Below are 13 crystals that contain oxygen. Their effective electron mass and band gap come from AM05 calculations run in Quantum ESPRESSO. Structural relaxation was done first, with r2SCAN, and the calculations here were run on the resulting structures. Mean atomic masses are given for comparison. They follow from the formula and are not an output of the calculations.

```
crystal    structure  electron mass (mₑ)  band gap (eV)  mean atomic mass (u)
KYSn2O6        Fm-3m               0.210          1.544                    46
Ca6Si2SO        C2/m               0.230          0.599                    34
CaZn2O3         P3m1               0.231          1.216                    36
Mg2ZrHfO6      Fm-3m               0.242          0.812                    41
In2SiGeO7         Cm               0.298          2.477                    40
HfGeO4          R-3m               0.384          1.635                    53
Na2BiSbO6         R3               0.427          1.736                    47
Al2SiGeO7         Cm               0.450          3.736                    24
LaYMgO4         I4mm               0.530          2.732                    45
LaCuSO        P4/nmm               0.600          1.631                    63
LaMgScO4        I4mm               0.630          2.752                    39
BaSrZr2O6       Imm2               0.645          3.447                    50
CaTiMoO6        P312               2.312          2.679                    31
```

The effective electron mass and the band gap tend to go together. A larger effective electron mass usually comes with a larger band gap. Compare CaTiMoO6 and Al2SiGeO7: the effective electron mass is 2.312 mₑ for CaTiMoO6 and 0.450 mₑ for Al2SiGeO7, while the band gap is 2.679 eV and 3.736 eV. So here the larger effective electron mass goes with the smaller band gap.

Averaged over the 3 crystals that contain calcium, the effective electron mass is 0.924 mₑ. Over the rest it is 0.442 mₑ. The effective electron mass is largest for CaTiMoO6 (2.312 mₑ) and smallest for KYSn2O6 (0.210 mₑ).